In the table that follows, 8 sheets that contain iodine are listed together with their energy above the bulk, band gap, ionisation energy and electron affinity. These values were not measured but calculated, with LDA in CP2K.

| crystal | form | energy above the bulk (J/m²) | band gap (eV) | ionisation energy (eV) | electron affinity (eV) |
|---|---|---|---|---|---|
| MnI2 | single layer | 0.1 | 0.976 | 5.5 | 4.54 |
| Bi2PICl2 | single layer | 0.3 | 1.066 | 5.2 | 4.18 |
| TiPbI3Cl3 | single layer | 0.1 | 1.218 | 6.4 | 5.22 |
| SbI3 | 2 layers | 0.2 | 2.011 | 6.2 | 4.20 |
| CdI2 | 3 layers | 0.1 | 2.180 | 6.4 | 4.19 |
| BiI3 | single layer | 0.1 | 2.456 | 6.6 | 4.13 |
| YBiI6 | single layer | 0.1 | 2.975 | 6.6 | 3.64 |
| LaIO | single layer | 0.2 | 3.784 | 6.8 | 3.05 |

The largest band gap in the table was that of LaIO, 3.784 eV, and the smallest was that of MnI2, 0.976 eV. Crystals with a higher ionisation energy tended to have a larger band gap as well. This did not hold for MnI2 and Bi2PICl2. The ionisation energy of MnI2 was higher (5.5 eV against 5.2 eV), while its band gap was smaller (0.976 eV against 1.066 eV).